Maximum atomic spin moment and Young's modulus of crystals that contain manganese, calculated values

For 7 crystals that contain manganese, the maximum atomic spin moment and Young's modulus were computed with r2SCAN+rVV10 in the unnamed code. The table shows them.

```
crystal,max. spin moment of an atom (μB),Young's modulus (GPa)
MnNiO3 (R-3),2.4,292.6
La2MnCdO6 (R-3),2.6,118.7
MnAl (P4/mmm),2.7,213.3
MnSnSe4 (C2/m),3.4,45.5
VMnSn2Se8 (P-1),3.5,44.1
MnGa2S4 (P-3m1),4.4,61.0
MnI2 (C2/m),4.5,27.8
```

Of the crystals in the table, MnNiO3 has the highest Young's modulus, 292.6 GPa, and MnI2 the lowest Young's modulus, 27.8 GPa. There is a tendency for the Young's modulus to be lower in crystals whose maximum atomic spin moment is larger. Compare MnAl with La2MnCdO6: maximum atomic spin moment 2.7 μB against 2.6 μB, Young's modulus 213.3 GPa against 118.7 GPa. The maximum atomic spin moment of MnAl is larger, and still its Young's modulus is higher.